Computed maximum shift of a host atom and defect formation energy for oxygen vacancies

All entries in the table come from PBEsol calculations in Quantum ESPRESSO 7.5 and give the maximum shift of a host atom and defect formation energy of 10 oxygen vacancies.

| crystal | crystal structure | defect | max. shift of a host atom (Å) | defect formation energy (eV) |
|---|---|---|---|---|
| MgZn2Cd3O6 | P3m1 | O vacancy (site 3 of 6), cell of 35 atoms | 0.3 | 2.16 |
| GeSnO4 | Cmmm | O vacancy (next to 2 Ge and 1 Sn), cell of 23 atoms | 0.8 | 3.76 |
| ZrNbO4 | P-4m2 | O vacancy (4-fold site), −2.4% biaxial strain in the (001) plane, cell of 23 atoms | 0.4 | 4.22 |
| Cr2CoO4 | spinel | O vacancy, cell of 27 atoms | 0.2 | 5.02 |
| BaSrTi2O6 | Cm | O vacancy (site 2 of 4), cell of 29 atoms | 0.2 | 5.27 |
| MgZn3O4 | P3m1 | O vacancy (site 3 of 4), cell of 31 atoms | 0.3 | 5.32 |
| ZrHfO4 | P-4m2 | O vacancy (next to 2 Zr), cell of 23 atoms | 0.1 | 6.05 |
| AlInO3 | P6_3/mmc | O vacancy (3-fold site), cell of 29 atoms | 0.0 | 6.23 |
| LaAlO3 | R-3c | O vacancy, cell of 39 atoms | 0.1 | 6.32 |
| Ba3Zr2O7 | I4/mmm | O vacancy (site 2 of 3), cell of 23 atoms | 0.1 | 6.41 |

Of all entries, the O vacancy in GeSnO4 has the largest maximum shift of a host atom, at 0.8 Å, and the O vacancy in AlInO3 the smallest maximum shift of a host atom, at 0.0 Å. Across the table, a larger maximum shift of a host atom generally occurs with a lower defect formation energy. The trend does not hold for the O vacancy in MgZn3O4 and the O vacancy in Cr2CoO4, among others: the O vacancy in MgZn3O4 has the larger maximum shift of a host atom of the two (0.3 Å against 0.2 Å) but a higher defect formation energy (5.32 eV against 5.02 eV).

Each defect is neutral, and its energy assumes that atoms are exchanged with the pure elements.